This table reports calculated electron affinity and band gap for 9 films that contain gallium. The calculations used PBEsol in VASP.

```
crystal          crystal structure    film  electron affinity (eV)  band gap (eV)
AlGaInP3(010)                 Imm2   5.9 Å                     5.0          0.331
Ga3AsP2(100)                Cmc2_1   5.8 Å                     4.6          0.943
Ga2InAs3(110)               Cmc2_1  12.0 Å                     4.0          0.927
GaIn4As5(11-20)                R3m   6.4 Å                     4.6          0.344
Al4GaAs5(100)                  I-4   9.0 Å                     4.4          0.532
Al2GaInP4(010)                  Cm   3.9 Å                     3.8          1.965
Al2GaAs2P(100)                Imm2   5.9 Å                     5.1          0.218
GaCu2BS4(100)                  I-4  12.7 Å                     4.3          1.170
Ga4InP5(11-20)                 R3m   3.9 Å                     3.8          1.766
```

Across the table, band gap and electron affinity tend to run in opposite directions: crystals with a larger band gap mostly have a smaller electron affinity. Ga3AsP2(100) and Al4GaAs5(100) run counter to this trend. The band gap is 0.943 eV for Ga3AsP2(100) and 0.532 eV for Al4GaAs5(100), whereas the electron affinity is 4.6 eV and 4.4 eV, so that the electron affinity of Ga3AsP2(100) is larger despite its larger band gap. For the 5 crystals that contain arsenic, the band gap averages 0.593 eV. The other crystals average 1.308 eV.